Computed volume per atom and density across crystals of four elements

For this screening we calculated the volume per atom and density of 17 crystals of four elements using PBEsol as implemented in VASP 6.6.1, and the results are collected in the table. The mean atomic mass in the table is not a calculated result but follows directly from each formula.

```
crystal      structure  volume per atom (Å³)  mean atomic mass (u)  density (g/cm³)
TaV4WC6            P-6                  9.68                 53.39              9.2
Nb2VCN2             C2                 10.14                 46.13              7.6
TiRuW2O8          P2/m                 10.75                 53.72              8.3
La2MnZnO6          R-3                 11.60                 49.41              7.1
Y3Ga3In2N8          Cm                 12.20                 51.10              7.0
Ca2ScTaO6         Pmm2                 13.04                 40.21              5.1
Ni2Pt2SiGe3       I4mm                 14.02                 94.19             11.2
Al8CoCu2Rh        P422                 14.38                 42.07              4.9
KNa2IrF6         Fm-3m                 17.07                 39.13              3.8
Si2GeSnP4          I-4                 19.42                 46.43              4.0
Ca3Ag3Sb2P         P-6                 22.19                 79.82              6.0
CdSnPbS3          I4mm                 23.38                 89.08              6.3
KNaWCl6          F-43m                 24.47                 50.96              3.5
AlGa2Sb2As          Cm                 26.68                 80.81              5.0
LiScTeSe           R3m                 28.23                 64.62              3.8
AlGa2Sb4As       P-4m2                 30.10                 91.05              5.0
GaIn3Sb3As        Amm2                 31.55                106.80              5.6
```

As a rule, though not without exceptions, a crystal with a higher density in this table has a smaller volume per atom. Compare GaIn3Sb3As with KNa2IrF6: the density is higher for GaIn3Sb3As (5.6 g/cm³ against 3.8 g/cm³), while the volume per atom is larger (31.55 Å³ against 17.07 Å³). GaIn3Sb3As is the denser of the two even though it has the larger volume per atom. The reason is that its atoms are heavier on average, at 106.80 u against 39.13 u for KNa2IrF6.